## Screening of crystals of three elements by volume per atom, bulk modulus and elastic constant C33

Using VASP 6.6.1 with optB88-vdW, we computed the volume per atom, bulk modulus and elastic constant C33 for a set of 8 crystals of three elements, listed in the table that follows.

| crystal | volume per atom (Å³) | bulk modulus (GPa) | C33 (GPa) |
|---|---|---|---|
| CuPd2Sn (P4/mmm) | 15.80 | 140.4 | 181.10 |
| WSiGe (I4mm) | 14.77 | 186.1 | 384.59 |
| AuPd2Sn (P4/mmm) | 17.31 | 137.6 | 153.97 |
| Pb2TeSe (R-3m) | 32.29 | 46.1 | 65.66 |
| Sn2TeSe (R-3m) | 30.24 | 46.3 | 67.81 |
| Pb3SeS2 (P-3m1) | 27.71 | 55.5 | 79.94 |
| GeCO4 (I-4) | 11.13 | 64.8 | 102.66 |
| GaBP2 (P-4m2) | 15.94 | 108.5 | 216.51 |

The elastic constant C33 and the bulk modulus follow each other fairly well. A higher elastic constant C33 usually means a higher bulk modulus. Not every crystal fits, though. GaBP2 has an elastic constant C33 of 216.51 GPa against 181.10 GPa for CuPd2Sn, but its bulk modulus, at 108.5 GPa, is lower than the 140.4 GPa of CuPd2Sn. Splitting the table helps here: crystals that contain selenium (3 of them) average 49.3 GPa in bulk modulus, the remaining ones 127.5 GPa.